The gap between filled and empty levels, maximum shift of a host atom and outward shift of the neighbours given here for 8 point defects in crystals that contain selenium were obtained by calculation, using r2SCAN+D3(BJ) as implemented in VASP.

```
crystal       crystal structure                                             defect  gap between filled and empty levels (eV)  max. shift of a host atom (Å)  mean outward shift of neighbours (Å)
WSeS                      P-6m2          S vacancy (site 2 of 2), cell of 35 atoms                                      0.47                           0.05                                −0.029
TiSnSe2S2                  P3m1                 S-on-Sn antisite, cell of 24 atoms                                      0.41                           0.08                                −0.073
Sn4SeS7                      Cm  Se-on-Sn antisite (site 4 of 4), cell of 24 atoms                                      1.15                           0.04                                −0.017
Sc2Sb4Te3Se6                 Cm         Se vacancy (site 5 of 6), cell of 29 atoms                                      0.11                           0.96                                −0.103
WMoSe4                    P-3m1                Se-on-Mo antisite, cell of 36 atoms                                      0.00                           0.20                                 0.158
InSe                        R3m  In-on-Se antisite (site 2 of 2), cell of 28 atoms                                      0.00                           0.20                                −0.201
Sb4Te3Se3                    P1         Sb vacancy (site 2 of 4), cell of 29 atoms                                      0.00                           0.32                                −0.043
In2TeSe                     R3m                Se-on-Te antisite, cell of 28 atoms                                      0.57                           0.08                                −0.062
```

The maximum shift of a host atom and the gap between filled and empty levels tend to run in opposite directions here: a larger maximum shift of a host atom usually comes with a smaller gap between filled and empty levels. The Se vacancy in Sc2Sb4Te3Se6 and the Se-on-Mo antisite in WMoSe4 go against this tendency. The maximum shift of a host atom of the Se vacancy in Sc2Sb4Te3Se6 (0.96 Å) is larger than that of the Se-on-Mo antisite in WMoSe4 (0.20 Å), yet its gap between filled and empty levels (0.11 eV) is larger than the gap between filled and empty levels of the Se-on-Mo antisite in WMoSe4 (0.00 eV). For the 3 crystals in the table that contain sulfur, the gap between filled and empty levels averages 0.68 eV, while the remaining crystals average 0.14 eV.